Below are formation energy, Young's modulus and elastic constant C12 of 19 crystals that contain titanium. All values were calculated with SevenNet-l3i5 in SevenNet 0.13.0.

| crystal | formation energy (eV/atom) | Young's modulus (GPa) | C12 (GPa) |
|---|---|---|---|
| Ti2Nb3WN6 (P3m1) | -1.04 | 94.6 | 182.9 |
| Ti2Ni (antifluorite) | -0.07 | 35.1 | 65.4 |
| TiAlP2 (P-4m2) | -0.60 | 68.4 | 56.4 |
| Ti2S2O (P-6m2) | -1.86 | 111.1 | 110.3 |
| Zr2HfTi2N5 (R-3m) | -1.72 | 318.3 | 156.5 |
| CsRbTiCl6 (F-43m) | -1.87 | 10.8 | 7.6 |
| Ti2Al5Ni2Rh5 (P4mm) | -0.89 | 108.5 | 174.3 |
| TiAlSb2 (P-4m2) | -0.03 | 26.1 | 36.9 |
| Ti4AlW2Sn (R-3m) | -0.20 | 34.5 | 136.4 |
| Ti5AlSiC3 (R3m) | -0.84 | 221.3 | 105.7 |
| NaTi2BiO6 (P4/mmm) | -2.38 | 200.1 | 114.2 |
| HfTi4V2N7 (R3m) | -1.55 | 297.4 | 256.3 |
| TiMoN2 (P6_3/mmc) | -0.95 | 240.6 | 227.6 |
| Ti5Se4 (I4/m) | -1.09 | 90.0 | 75.4 |
| Ti6BiSb (P-6m2) | -0.26 | 32.0 | 102.7 |
| Y2TiAlO6 (P4/mmm) | -3.05 | 202.9 | 174.0 |
| Gd2TiAlO6 (P4/mmm) | -3.10 | 222.3 | 158.6 |
| Ti2AlRu (P4/mmm) | -0.58 | 72.9 | 147.9 |
| Ti3Ta3Al2C4 (P3m1) | -0.75 | 225.2 | 131.8 |

A higher Young's modulus is mostly found in crystals whose elastic constant C12 is higher. An exception: Ti2Nb3WN6 has a higher elastic constant C12 than Ti3Ta3Al2C4 (182.9 GPa against 131.8 GPa), while its Young's modulus is lower (94.6 GPa against 225.2 GPa). Young's modulus ranges from 10.8 GPa for CsRbTiCl6 to 318.3 GPa for Zr2HfTi2N5. Split by whether they contain nitrogen, the crystals give mean Young's modulus values of 237.7 GPa (4 crystals) and 110.7 GPa (the rest).